Calculations with SIESTA at the vdW-DF level yielded the density of states near the Fermi level and mean nearest-neighbour distance reported below for 11 crystals of four elements.

| crystal | DOS within 0.2 eV of the Fermi level (states/eV per atom) | mean nearest-neighbour distance (Å) |
|---|---|---|
| Mn2BiSbO6 (Cm) | 0.141 | 2.030 |
| Sr2NbRuO6 (I4/m) | 0.368 | 2.152 |
| Sr2ZrRuO6 (I4/m) | 0.312 | 2.166 |
| NbMoCN (R3m) | 0.429 | 2.169 |
| NbWCN (R3m) | 0.376 | 2.182 |
| TiNbCN (R3m) | 0.379 | 2.188 |
| Co2Ni2Si3Ge (Pm) | 0.427 | 2.331 |
| Ti2CoCu3W2 (I4mm) | 0.933 | 2.581 |
| Ti2NiCu3W2 (I4mm) | 1.133 | 2.617 |
| Ti2Cu3RuW2 (I4mm) | 0.853 | 2.622 |
| Ti2Cu3IrW2 (I4mm) | 0.792 | 2.643 |

The highest density of states near the Fermi level in the table is found for Ti2NiCu3W2, at 1.133 states/eV per atom, and the lowest for Mn2BiSbO6, at 0.141 states/eV per atom. In general, a higher density of states near the Fermi level goes along with a larger mean nearest-neighbour distance in this set.

Not all pairs follow the trend. For NbMoCN, the density of states near the Fermi level is higher than for TiNbCN (0.429 states/eV per atom against 0.379 states/eV per atom), while the mean nearest-neighbour distance of NbMoCN (2.169 Å) is smaller than that of TiNbCN (2.188 Å). A mean density of states near the Fermi level of 0.928 states/eV per atom is found for the 4 crystals that contain copper, against 0.347 states/eV per atom for the remaining crystals.